The band gap and effective hole mass of 8 crystals of three elements follow. They were calculated with CP2K, using PBE+D4. The geometries come from an earlier relaxation with PBE.

| crystal | structure | band gap (eV) | hole mass (mₑ) |
|---|---|---|---|
| AlGa4P5 | Imm2 | 1.7 | 0.2 |
| Al3AsP2 | P3m1 | 1.7 | 0.4 |
| Al3As2P | C222_1 | 1.6 | 0.3 |
| Al3As2P | C222 | 1.5 | 0.3 |
| Zn7CdTe8 | R3m | 0.9 | 0.3 |
| BaLi4N2 | I4_1/amd | 0.8 | 2.0 |
| KCu7O4 | C2/m | 0.7 | 1.0 |
| Li2CS3 | C2/m | 0.6 | 1.0 |

The mean band gap is 1.6 eV for the 4 crystals that contain phosphorus, and 0.8 eV for the rest. As a rule, the effective hole mass is smaller where the band gap is larger. The rule is not strict. An exception: Al3AsP2 has a larger band gap than Al3As2P (C222) (1.7 eV against 1.5 eV). Its effective hole mass is larger all the same (0.4 mₑ against 0.3 mₑ).